Values of formation energy and electronic permittivity are given for 7 crystals that contain iodine. All were calculated with PBEsol in VASP 6.6.1.

```
crystal  structure  formation energy (eV/atom)  electronic relative permittivity
CsRbICl       P4mm                      -1.795                              2.60
Rb3I2Br     P4/mmm                      -1.684                              3.26
Cs2RbI3      P-3m1                      -1.672                              3.45
LiI      rock salt                      -1.378                              4.35
Ca2BiI        P3m1                      -1.201                              6.41
Li2AgI3     Cmc2_1                      -1.029                              3.86
Li4IN         R-3m                      -0.718                              5.05
```

The table shows a tendency for the electronic permittivity to be higher in crystals whose formation energy is higher. The tendency does not hold in every case. Compare Li2AgI3 and LiI: the former has the higher formation energy (-1.029 eV/atom against -1.378 eV/atom), but its electronic permittivity is lower (3.86 against 4.35). Across the table, the electronic permittivity ranges from 2.60 for CsRbICl to 6.41 for Ca2BiI. For the 3 entries that contain rubidium, the mean electronic permittivity is 3.10, compared with 4.92 for all other entries.